Here we have 10 gallium-doped crystals that contain tin, and for each of them the distance to the site's neighbours, density of states near the Fermi level and change in volume per atom as calculated with r2SCAN. The calculations were run in the unnamed plane-wave code.

| crystal | crystal structure | defect | mean distance to neighbours (Å) | DOS within 0.4 eV of the Fermi level (states/eV per atom) | change in volume (%) |
|---|---|---|---|---|---|
| Mo3Sn | Pm-3n | Ga-doped, cell of 32 atoms | 2.78 | 0.54 | −1.09 |
| CuSn | NiAs type | Ga-doped, cell of 32 atoms | 2.62 | 0.28 | −1.20 |
| Ag2HgSnTe2Se2 | Fmm2 | Ga-doped, cell of 32 atoms | 2.54 | 0.23 | −1.83 |
| Si9Sn5 | R3m | Ga-doped, cell of 42 atoms | 2.53 | 0.08 | 0.16 |
| MnCo2Sn | Heusler | Ga-doped, cell of 32 atoms | 2.50 | 0.61 | −1.53 |
| Ge11Sn5 | Pmm2 | Ga-doped, cell of 32 atoms | 2.48 | 0.11 | −1.61 |
| SiGe2Sn | Pmn2_1 | Ga-doped, cell of 32 atoms | 2.47 | 0.09 | −1.52 |
| Si2Ge2SnC | Cm | Ga-doped, cell of 36 atoms | 2.35 | 0.11 | −1.57 |
| Si2GeSnC2 | I-4m2 | Ga-doped, cell of 30 atoms | 2.30 | 0.18 | −0.26 |
| GeSn6C5 | P3m1 | Ga-doped, cell of 36 atoms | 1.97 | 0.07 | −1.64 |

The largest change in volume per atom in the table belongs to Ga-doped Si9Sn5, at 0.16 %, and the smallest to Ga-doped Ag2HgSnTe2Se2, at −1.83 %. In this set, the distance to the site's neighbours does not follow the change in volume per atom in any recognisable way. The 4 crystals that contain silicon have a mean change in volume per atom of −0.80 %, the others one of −1.48 %.